**Values of formation energy, Poisson's ratio and transverse speed of sound in crystals that contain antimony**

For 17 crystals that contain antimony, the formation energy, Poisson's ratio and transverse speed of sound given below were calculated with PET-OMAD-S using UPET 0.3.1.

```
crystal       structure  formation energy (eV/atom)  Poisson's ratio  transverse speed of sound (km/s)
LiBeSb           P4/nmm                      -0.246             0.28                              2.23
AlIn5Sb4N2           Pm                       0.105             0.34                              1.85
SrHfSb2Te2         P4mm                      -0.784             0.29                              1.79
Al6SbAs3P2           Cm                      -0.409             0.27                              3.24
V3Sb              Pm-3n                      -0.257             0.29                              3.28
Al2GaInSb3As         Pm                      -0.138             0.29                              2.22
Sr3Zn6Sb2As4       C2/m                      -0.587             0.29                              2.18
AlB2SbP2           P3m1                      -0.007             0.26                              3.98
In2B2SbP3          Cmm2                       0.139             0.39                              1.93
In4SbAsP2            Cm                      -0.147             0.30                              2.17
Al2Ga2SbN3           Pm                      -0.476             0.30                              2.66
AlBSbN              R3m                      -0.278             0.26                              3.75
Cu2BiSbS4        Pmn2_1                      -0.312             0.31                              2.07
Ga5SbAs4           Imm2                      -0.263             0.25                              2.60
Mo6SbSe8            R-3                      -0.466             0.28                              2.17
Ga2In2Sb3P         Cmm2                      -0.103             0.30                              2.04
Ga4SbAs3          P-43m                      -0.245             0.25                              2.58
```

A higher Poisson's ratio tends to go with a lower transverse speed of sound, although not in every case. Al2Ga2SbN3 has a higher Poisson's ratio than Mo6SbSe8 (0.30 against 0.28), yet its transverse speed of sound is higher, at 2.66 km/s against 2.17 km/s.